## Values of maximum gap near the Fermi level and maximum atomic spin moment in hafnium vacancies

The table lists the maximum gap near the Fermi level and maximum atomic spin moment of 6 hafnium vacancies, calculated with PBE in VASP. The crystal structures were relaxed beforehand with PBEsol.

| crystal | crystal structure | defect | max. gap near the Fermi level (eV) | max. spin moment of an atom (μB) |
|---|---|---|---|---|
| HfGe2N4 | R3m | Hf vacancy (6-fold site), cell of 27 atoms | 0.847 | 0.00 |
| HfTiO4 | P2_1 | Hf vacancy, cell of 23 atoms | 2.094 | 0.69 |
| HfSnO4 | P-42_1m | Hf vacancy, cell of 47 atoms | 2.600 | 0.45 |
| ZrHf3O8 | P-42m | Hf vacancy (site 2 of 2), cell of 23 atoms | 3.175 | 0.56 |
| Hf3TiO8 | P-43m | Hf vacancy, cell of 23 atoms | 3.519 | 0.00 |
| HfO2 | P4_2/mnm | Hf vacancy, cell of 23 atoms | 3.697 | 0.58 |

The Hf vacancy in HfO2 shows the largest maximum gap near the Fermi level in the table (3.697 eV), while the Hf vacancy in HfGe2N4 shows the smallest maximum gap near the Fermi level (0.847 eV). Knowing the maximum gap near the Fermi level of one of these crystals gives little indication of its maximum atomic spin moment.